Calculated defect formation energy and maximum gap near the Fermi level for point defects in crystals that contain boron

The table lists the defect formation energy and maximum gap near the Fermi level of 10 point defects in crystals that contain boron, calculated with PBE in GPAW 26.7.0.

| crystal | crystal structure | defect | defect formation energy (eV) | max. gap near the Fermi level (eV) |
|---|---|---|---|---|
| CaPbB4C4 | I422 | Ca-on-Pb antisite, cell of 40 atoms | −3.7 | 0.4 |
| B2SbP | P3m1 | P-on-Sb antisite, cell of 36 atoms | −1.8 | 0.5 |
| AlBAs2 | P-4m2 | Al-on-B antisite, cell of 32 atoms | −1.6 | 0.6 |
| BAs | zinc blende | B vacancy, cell of 53 atoms | 2.0 | 0.7 |
| AlB2N3 | Cm | N vacancy (next to 1 B), cell of 29 atoms | 4.2 | 0.7 |
| B2PN | Cm | N vacancy (site 1 of 3), cell of 23 atoms | 4.7 | 0.7 |
| B6P | R-3m | B interstitial, cell of 29 atoms | 5.3 | 0.7 |
| AlBSbAs | R3m | B-on-Al antisite, cell of 28 atoms | 1.3 | 0.9 |
| AlBN2 | Cm | N vacancy (site 3 of 4), −0.5% biaxial strain in the (001) plane, cell of 31 atoms | 5.0 | 1.4 |
| BaZnBO3F | P-6 | B vacancy, cell of 27 atoms | 9.2 | 2.2 |

In general, a higher defect formation energy went together with a larger maximum gap near the Fermi level, although not in every case. The comparison of the N vacancy in B2PN with the B-on-Al antisite in AlBSbAs ran counter to this: a defect formation energy of 4.7 eV against 1.3 eV came with a maximum gap near the Fermi level of 0.7 eV against 0.9 eV, so the maximum gap near the Fermi level of the N vacancy in B2PN was smaller. The extremes of the maximum gap near the Fermi level were 2.2 eV for the B vacancy in BaZnBO3F and 0.4 eV for the Ca-on-Pb antisite in CaPbB4C4.

The defects considered carried no charge, and their energies were given relative to the pure elements with which atoms were exchanged.